Calculations with LDA in GPAW were carried out for 12 films with (11-20) faces. The resulting electron affinity, ionisation energy and band gap are summarized in the table.

| crystal | crystal structure | film | electron affinity (eV) | ionisation energy (eV) | band gap (eV) |
|---|---|---|---|---|---|
| AlInSbAs(11-20) | P3m1 | 6.4 Å | 4.8 | 5.17 | 0.4 |
| CdHgSeS(11-20) | R3m | 6.3 Å | 4.6 | 5.70 | 1.1 |
| ZnHgTeSe(11-20) | R3m | 8.5 Å | 4.3 | 5.42 | 1.1 |
| AlGaInAs3(11-20) | P3m1 | 8.1 Å | 4.3 | 5.29 | 1.0 |
| Hg2AsI(11-20) | R3m | 6.7 Å | 4.2 | 5.64 | 1.5 |
| Ga2BiAs(11-20) | R3m | 8.4 Å | 4.1 | 4.64 | 0.5 |
| CsICl2(11-20) | R-3m | 15.0 Å | 3.9 | 5.86 | 1.9 |
| Zn2SeS(11-20) | P3m1 | 9.6 Å | 3.8 | 6.02 | 2.2 |
| SiGe2Sn(11-20) | P3m1 | 8.2 Å, H-capped | 3.7 | 4.82 | 1.2 |
| CaBe2As2(11-20) | P-3m1 | 11.4 Å | 3.1 | 4.13 | 1.0 |
| HfSiC2(11-20) | P3m1 | 6.7 Å | 2.9 | 4.06 | 1.1 |
| CaHfO2F2(11-20) | R3m | 3.7 Å | 1.9 | 6.52 | 4.7 |

Crystals with a larger band gap tend to have a higher ionisation energy as well. The tendency does not hold for HfSiC2(11-20) and AlInSbAs(11-20). With a band gap of 1.1 eV, HfSiC2(11-20) exceeds AlInSbAs(11-20) (0.4 eV), but its ionisation energy, 4.06 eV, is lower than that of AlInSbAs(11-20), 5.17 eV. The highest ionisation energy in the table is found for CaHfO2F2(11-20) (6.52 eV), and the lowest ionisation energy for HfSiC2(11-20) (4.06 eV).